Calculated values of elastic constant C12, Young's modulus and maximum zone-centre phonon frequency without LO shift across crystals that contain ruthenium

We compute the elastic constant C12, Young's modulus and maximum zone-centre phonon frequency without LO shift of 15 crystals that contain ruthenium with SevenNet-l3i5, using SevenNet, and collect the results in the table below. The mean atomic mass does not come from the calculations but follows directly from the formula.

| crystal | mean atomic mass (u) | C12 (GPa) | Young's modulus (GPa) | max. phonon at Γ, no LO shift (cm⁻¹) |
|---|---|---|---|---|
| Ru4W (I4/m) | 117.6 | 233.79 | 234 | 172 |
| InRuSn4 (I4/mcm) | 115.1 | 42.89 | 36 | 143 |
| NiPtRu2 (P4/mmm) | 114.0 | 222.15 | 188 | 201 |
| La4FeRu3Si4 (I-42m) | 85.6 | 49.44 | 77 | 377 |
| Ti3Ru5 (Im-3m) | 81.1 | 207.39 | 187 | 249 |
| Zn3Ru2 (P4_132) | 79.7 | 113.41 | 68 | 189 |
| TaRuPb2O6 (Fm-3m) | 79.2 | 104.26 | 186 | 824 |
| AgRu3Si2 (P6/mmm) | 77.9 | 170.28 | 114 | 432 |
| Ru2SiAs (Heusler) | 76.3 | 190.58 | 49 | 205 |
| NbCo3Cu3Ru (P-4m2) | 70.2 | 186.85 | 130 | 241 |
| Co3Ni3Ru2 (P-4m2) | 69.4 | 202.94 | 272 | 294 |
| Fe7Ru (Im-3m) | 61.5 | 124.79 | 151 | 251 |
| Cs4PtRuF12 (P-3m1) | 58.7 | 15.51 | 17 | 536 |
| Cr6PdRuN2 (P4/mmm) | 54.7 | 185.44 | 185 | 912 |
| LaFe2RuO6 (R3) | 44.8 | 127.07 | 112 | 514 |

The Young's modulus ranges from 17 GPa for Cs4PtRuF12 to 272 GPa for Co3Ni3Ru2. A higher elastic constant C12 mostly goes with a higher Young's modulus in this set. One exception is Ru2SiAs: its elastic constant C12 is higher than that of TaRuPb2O6 (190.58 GPa against 104.26 GPa), yet its Young's modulus is lower (49 GPa against 186 GPa). Such calculations cannot tell whether each crystal is accessible in practice. Some of the structures exist only on paper.